# Single layers that contain sulfur, with calculated electron affinity, ionisation energy and band gap

The table lists electron affinity, ionisation energy and band gap for 10 single layers that contain sulfur. All values were calculated with PBE in PySCF 2.15.1.

```
crystal,electron affinity (eV),ionisation energy (eV),band gap (eV)
ZrHfSn4S12,5.79,6.75,1.0
InS,4.80,6.48,1.7
ZrSn2S6,5.80,6.71,0.9
In2TeS,4.43,5.76,1.3
In8TeSe4S3,4.46,5.92,1.5
TaRhS4,5.47,5.97,0.5
Hf6TeSe10S,5.04,5.59,0.6
PtS2,4.36,6.19,1.8
PtTeS,4.22,4.85,0.6
Pt2TeS3,4.21,5.64,1.4
```

Electron affinity ranges from 4.21 eV for Pt2TeS3 to 5.80 eV for ZrSn2S6. There is a tendency here. Crystals with a higher ionisation energy usually have a larger electron affinity. PtS2 goes against this: its ionisation energy is higher than that of Hf6TeSe10S (6.19 eV against 5.59 eV), yet its electron affinity is smaller (4.36 eV against 5.04 eV). Split the table by whether the crystals contain platinum. The 3 that do have a mean electron affinity of 4.26 eV. The others average 5.11 eV. Compare In8TeSe4S3 with TaRhS4. Ionisation energy: 5.92 eV and 5.97 eV, nearly the same. Electron affinity: 4.46 eV and 5.47 eV, clearly different.